# Crystals of space group P-6c2: volume per atom and formation energy

For 12 crystals of space group P-6c2 I have put together the volume per atom and formation energy below. None of these numbers are measured. They come from PBE+U calculations run in VASP. The mean atomic mass is not a result of the calculations. It follows directly from the formula.

```
crystal    volume per atom (Å³)  formation energy (eV/atom)  mean atomic mass (u)
CsVGe3O9                  15.84                       −2.16                    39
RbMnZn3F9                 19.33                       −2.72                    36
RbVGe3O9                  15.42                       −2.16                    36
KNiAs3O9                  15.69                       −1.70                    33
Be3TlNiF9                 13.74                       −3.11                    33
KVGe3O9                   15.12                       −2.16                    32
CsVSi3O9                  14.34                       −2.90                    29
CsMnBe3F9                 15.27                       −3.41                    28
RbBe3CoF9                 13.96                       −3.27                    24
KMnBe3F9                  14.05                       −3.41                    21
KNiN3O9                   14.18                       −1.04                    20
NaBe3NiF9                 12.36                       −3.23                    20
```

There is a tendency for a larger volume per atom to go with a higher mean atomic mass. It is a tendency, not a strict rule. Compare CsMnBe3F9 with Be3TlNiF9: the volume per atom is 15.27 Å³ for CsMnBe3F9 and 13.74 Å³ for Be3TlNiF9, so CsMnBe3F9 has the larger volume per atom. Even so, its mean atomic mass of 28 u is lower than the 33 u of Be3TlNiF9.